Crystals that contain molybdenum: maximum atomic spin moments

Listed are 6 crystals that contain molybdenum with their maximum atomic spin moments, as calculated with r2SCAN+rVV10 in the unnamed code. Structures had previously been relaxed with PBEsol. The mean atomic mass is not a calculated result but follows from the chemical formula.

| crystal | mean atomic mass (u) | max. spin moment of an atom (μB) |
|---|---|---|
| Na2Cu2MoO6 (C2/m) | 33.18 | 0.6 |
| TiV2MoO8 (P-1) | 31.14 | 1.2 |
| TiVMo2O8 (P-1) | 34.89 | 1.2 |
| CoAgMo6 (Pm-3) | 92.81 | 1.8 |
| FeMoSi2 (P2_1) | 51.99 | 1.8 |
| CrMo3N4 (P-3m1) | 49.48 | 2.0 |

The mean atomic mass broadly follows the maximum atomic spin moment: crystals whose maximum atomic spin moment is larger mostly have a higher mean atomic mass. CrMo3N4 departs from this: its maximum atomic spin moment is larger than that of CoAgMo6 (2.0 μB against 1.8 μB), yet its mean atomic mass is lower (49.48 u against 92.81 u).